## Calculated density, volume per atom and net spin moment per atom across crystals that contain europium

Using PBE in VASP, we calculated the density, volume per atom and net spin moment per atom of 7 crystals that contain europium, and the results are listed below. The column for mean atomic mass is taken from the formula of each crystal, not from the calculations.

| crystal | density (g/cm³) | mean atomic mass (u) | volume per atom (Å³) | net moment per atom (μB) |
|---|---|---|---|---|
| SrEuAl8 (Cmmm) | 3.477 | 46 | 21.75 | 0.689 |
| EuNi2Ge2 (I4/mmm) | 8.008 | 83 | 17.20 | 1.377 |
| EuZn2Ge2 (I4/mmm) | 7.090 | 86 | 20.05 | 1.399 |
| Eu2ZnSe3 (I4/mmm) | 6.281 | 101 | 26.71 | 2.255 |
| EuPd2As2 (P4/mmm) | 8.593 | 103 | 19.89 | 1.364 |
| EuAgPdAs2 (P4/nmm) | 8.193 | 103 | 20.92 | 1.365 |
| EuIr2Ge2 (I4/mmm) | 12.140 | 136 | 18.65 | 1.376 |

In most cases, the crystals with a larger volume per atom show a lower density. Counterexample: EuPd2As2, volume per atom 19.89 Å³, density 8.593 g/cm³, against EuNi2Ge2, volume per atom 17.20 Å³, density 8.008 g/cm³. The volume per atom is larger for EuPd2As2, the density higher. Why is EuPd2As2 denser than EuNi2Ge2 when its volume per atom is larger? Its mean atomic mass is 103 u, while that of EuNi2Ge2 is 83 u. With density equal to mean atomic mass over volume per atom, the heavier atoms outweigh the extra volume.